Band gap and formation energy of crystals of space group Cm, calculated values

For this sheet I ran r2SCAN calculations in GPAW on 9 crystals of space group Cm. The table gives the resulting band gap and formation energy.

```
crystal,band gap (eV),formation energy (eV/atom)
Al3Sb2P,1.04,-0.386
Si5Sn3,0.00,0.217
SnPb2Te2S,0.59,-0.440
Si5Sn7,0.00,0.136
InB5N6,0.93,-0.795
Si2Ge2PbC,0.00,0.352
Ge11Sn3,0.00,0.034
Cs4TeSe5,1.07,-1.013
CoPt6IrSi8,0.00,-0.667
```

- The formation energy is highest for Si2Ge2PbC, with 0.352 eV/atom, and lowest for Cs4TeSe5, with -1.013 eV/atom.
- Crystals with a larger band gap mostly have a lower formation energy.
- I note an exception in Al3Sb2P and CoPt6IrSi8: Al3Sb2P has the larger band gap (1.04 eV, against 0.00 eV for CoPt6IrSi8), while its formation energy of -0.386 eV/atom is higher than the -0.667 eV/atom of CoPt6IrSi8.
- The 4 crystals that contain silicon have a mean formation energy of 0.009 eV/atom. For the others the mean is -0.520 eV/atom.

I cannot tell from these calculations whether every crystal here can actually be made. Some of them are known only on paper.